Effective electron mass and extinction coefficient at 589 nm for a set of crystals that contain oxygen

Given: the effective electron mass and extinction coefficient at 589 nm of 6 crystals that contain oxygen, as calculated with TASK in VASP. The structures had been relaxed beforehand with a different method, r2SCAN.

```
crystal             electron mass (mₑ)  extinction coefficient at 589 nm
Mn3WO6 (R-3)                       1.2                              0.73
TiO2 (Pbca)                        1.5                              0.00
LaSeO (Cmce)                       0.5                              0.02
ZrSnPb2O6 (P4/mmm)                 0.3                              0.00
Mn3MoO6 (R-3)                      1.0                              0.96
LaAlO3 (R-3c)                      0.8                              0.00
```

The effective electron mass gives no clear guide to the extinction coefficient at 589 nm here.